Below are longitudinal speed of sound and minimum optical phonon frequency for 10 crystals that contain lead. All numbers come from our own MACE-MPA-0+D3(BJ) calculations in MACE.

```
crystal	longitudinal speed of sound (km/s)	min. optical phonon at Γ (cm⁻¹)
Sr2SnPbO6 (Fm-3m)	5.756	-199
BaZr2PbO6 (Fm-3m)	6.284	-142
Ba2SnPbO6 (Fm-3m)	5.427	-109
Sr2HfPbO6 (P4/m)	5.639	-38
RbPbI3 (cubic perovskite)	2.423	-37
Mg2Pb3SeS4 (R3m)	3.953	37
SiPbO3 (Cmcm)	5.152	47
ZnCdPbO4 (Pmma)	4.720	47
Si3Ge6SnPb2 (P31m)	4.040	59
Sr6SnPbO2 (P4/mmm)	4.270	63
```

We see a general tendency for a higher minimum optical phonon frequency to go with a lower longitudinal speed of sound. Not every pair follows the pattern. For Sr6SnPbO2 and RbPbI3, the minimum optical phonon frequencies are 63 cm⁻¹ and -37 cm⁻¹, so Sr6SnPbO2 has the higher minimum optical phonon frequency, yet the longitudinal speeds of sound are 4.270 km/s and 2.423 km/s, and the longitudinal speed of sound of Sr6SnPbO2 is the higher one. For the minimum optical phonon frequency, Sr6SnPbO2 leads the table with 63 cm⁻¹, and Sr2SnPbO6 comes last with -199 cm⁻¹. We write imaginary phonon frequencies as negative values in the table. A structure with one of them is not stable in this form.